## Table of minimum direct gap, effective electron mass and effective hole mass for crystals that contain scandium

Below are the minimum direct gap, effective electron mass and effective hole mass of 10 crystals that contain scandium, all calculated with LDA in GPAW 26.7.0. These calculations start from structures that had already been relaxed with PBE.

```json
[
  {"crystal": "Sc2Ga3InN6 (Amm2)", "minimum direct gap (eV)": 0.73, "electron mass (mₑ)": 0.135, "hole mass (mₑ)": 0.7},
  {"crystal": "ScInN2 (P3m1)", "minimum direct gap (eV)": 0.82, "electron mass (mₑ)": 0.210, "hole mass (mₑ)": 0.6},
  {"crystal": "Sc5Ga2N7 (C2/m)", "minimum direct gap (eV)": 1.00, "electron mass (mₑ)": 0.333, "hole mass (mₑ)": 0.4},
  {"crystal": "ScAlGa2N4 (P3m1)", "minimum direct gap (eV)": 2.43, "electron mass (mₑ)": 0.236, "hole mass (mₑ)": 0.6},
  {"crystal": "ScInO3 (R3c)", "minimum direct gap (eV)": 2.59, "electron mass (mₑ)": 0.388, "hole mass (mₑ)": 1.7},
  {"crystal": "ScAlGa2O6 (Cm)", "minimum direct gap (eV)": 2.68, "electron mass (mₑ)": 0.334, "hole mass (mₑ)": 2.4},
  {"crystal": "LuScTa2O8 (Imm2)", "minimum direct gap (eV)": 3.27, "electron mass (mₑ)": 0.961, "hole mass (mₑ)": 2.5},
  {"crystal": "Sc3AlO6 (Cm)", "minimum direct gap (eV)": 3.67, "electron mass (mₑ)": 1.570, "hole mass (mₑ)": 2.5},
  {"crystal": "MgSc6HfO12 (C2)", "minimum direct gap (eV)": 3.86, "electron mass (mₑ)": 0.722, "hole mass (mₑ)": 2.9},
  {"crystal": "YScAl2O6 (P-3m1)", "minimum direct gap (eV)": 4.04, "electron mass (mₑ)": 0.417, "hole mass (mₑ)": 1.2}
]
```

Of all the crystals here, YScAl2O6 has the largest minimum direct gap (4.04 eV) and Sc2Ga3InN6 the smallest (0.73 eV). Crystals with a larger effective electron mass mostly have a larger minimum direct gap as well, though not in every case. LuScTa2O8 doesn't follow this. Its effective electron mass is larger than that of YScAl2O6 (0.961 mₑ against 0.417 mₑ), yet its minimum direct gap, 3.27 eV, is smaller than the 4.04 eV of YScAl2O6. For Sc5Ga2N7 and ScAlGa2O6, a similar effective electron mass (0.333 mₑ, 0.334 mₑ) goes with a clearly different minimum direct gap (1.00 eV, 2.68 eV). The 6 crystals that contain oxygen have a mean minimum direct gap of 3.35 eV, and the others one of 1.25 eV.